## Ionisation energy, electron affinity and minimum direct gap of sheets that contain sulfur

Below are the ionisation energy, electron affinity and minimum direct gap for 8 sheets that contain sulfur. All values come from PBE calculations that I ran in Quantum ESPRESSO. All structures used here had already been relaxed with PBE+D3(BJ).

| crystal | form | ionisation energy (eV) | electron affinity (eV) | minimum direct gap (eV) |
|---|---|---|---|---|
| WS2 | single layer | 5.677 | 3.75 | 1.92 |
| MoS2 | 5 layers | 5.235 | 4.37 | 1.72 |
| MoSeS | 4 layers | 5.327 | 4.66 | 1.60 |
| Hf3Te2SeS3 | single layer | 4.883 | 4.73 | 0.97 |
| PtS2 | 2 layers | 5.518 | 4.74 | 1.20 |
| HfSeS | 2 layers | 5.731 | 5.03 | 1.65 |
| HfS2 | 2 layers | 6.354 | 5.16 | 2.07 |
| Hf2TiS6 | 2 layers | 6.132 | 5.61 | 0.53 |

Of all entries, HfS2 shows the highest ionisation energy (6.354 eV), while Hf3Te2SeS3 shows the lowest ionisation energy (4.883 eV). In general, a higher ionisation energy goes with a larger electron affinity in this set, with some exceptions. One exception is WS2: its ionisation energy is higher than that of Hf3Te2SeS3 (5.677 eV against 4.883 eV), yet its electron affinity is smaller (3.75 eV against 4.73 eV). A close match in ionisation energy does not mean a close match in electron affinity. WS2 (5.677 eV) and HfSeS (5.731 eV) show this, with electron affinities of 3.75 eV and 5.03 eV. I split the table into the 3 crystals that contain selenium and the remainder. The mean ionisation energy is 5.314 eV in the first group and 5.783 eV in the second.